Crystals that contain iodine and their volume per atom, maximum zone-centre phonon frequency without LO shift and density

Calculations with VASP at the PBE level furnish the volume per atom, maximum zone-centre phonon frequency without LO shift and density of the 6 crystals that contain iodine collected in the following table.

| crystal | structure | volume per atom (Å³) | max. phonon at Γ, no LO shift (cm⁻¹) | density (g/cm³) |
|---|---|---|---|---|
| MgScSe2I | I-4m2 | 30.20 | 283.4 | 3.89 |
| Sc3C2I | P-3m1 | 17.16 | 563.8 | 4.61 |
| LaI3 | P6_3/m | 41.41 | 118.7 | 5.21 |
| Ag2IBr | P4/nmm | 27.16 | 122.1 | 6.46 |
| BaIF | P4/nmm | 30.14 | 237.0 | 5.20 |
| Cs2PdI6 | I4/mmm | 44.26 | 200.3 | 4.73 |

On the whole, crystals with a higher maximum zone-centre phonon frequency without LO shift have a lower density, though the tendency is not without exceptions. Compare Sc3C2I with MgScSe2I. With 563.8 cm⁻¹ against 283.4 cm⁻¹, Sc3C2I has a higher maximum zone-centre phonon frequency without LO shift, yet its density of 4.61 g/cm³ is higher than the 3.89 g/cm³ of MgScSe2I. At 563.8 cm⁻¹, the maximum zone-centre phonon frequency without LO shift of Sc3C2I is the highest in the table, whereas that of LaI3, at 118.7 cm⁻¹, is the lowest.